### Calculated density of states near the Fermi level and distance to the site's neighbours of cadmium-doped crystals

Here we present density of states near the Fermi level and distance to the site's neighbours for 11 cadmium-doped crystals, all calculated with PBEsol in VASP.

\begin{tabular}{lrrrr}
\hline
crystal & crystal structure & defect & DOS within 0.4 eV of the Fermi level (states/eV per atom) & mean distance to neighbours (Å) \\
\hline
Zr3Ga2 & P4/mbm & Cd-doped, cell of 30 atoms & 1.1 & 2.907 \\
Al2CuIr & Cmme & Cd-doped, +1.2\% biaxial strain in the (010) plane, cell of 32 atoms & 0.1 & 2.760 \\
Al3Cu & P-3m1 & Cd-doped, cell of 36 atoms & 0.3 & 2.824 \\
Ti4Sb3 & I-43d & Cd-doped, cell of 28 atoms & 0.9 & 2.863 \\
CaRh2 & cubic Laves & Cd-doped, cell of 24 atoms & 1.0 & 3.058 \\
Al4RuMo & Cmmm & Cd-doped, cell of 36 atoms & 0.8 & 2.906 \\
Sc2AlSi2 & P4/mbm & Cd-doped, cell of 30 atoms & 0.4 & 2.665 \\
Ca2Mg3In & R-3m & Cd-doped, cell of 24 atoms & 0.6 & 3.009 \\
TiPd2WSi4 & P4/mmm & Cd-doped, cell of 32 atoms & 0.5 & 2.887 \\
In2SbP & P3m1 & Cd-doped, cell of 36 atoms & 0.1 & 2.657 \\
Al3NiPtRh & P4mm & Cd-doped, cell of 24 atoms & 0.4 & 2.857 \\
\hline
\end{tabular}

Crystals with a higher density of states near the Fermi level tend to have a larger distance to the site's neighbours as well. An exception appears for Cd-doped Ti4Sb3 and Cd-doped Ca2Mg3In, where Cd-doped Ti4Sb3 has the higher density of states near the Fermi level (0.9 states/eV per atom against 0.6 states/eV per atom) but a smaller distance to the site's neighbours (2.863 Å against 3.009 Å). The distance to the site's neighbours is largest for Cd-doped CaRh2 (3.058 Å) and smallest for Cd-doped In2SbP (2.657 Å).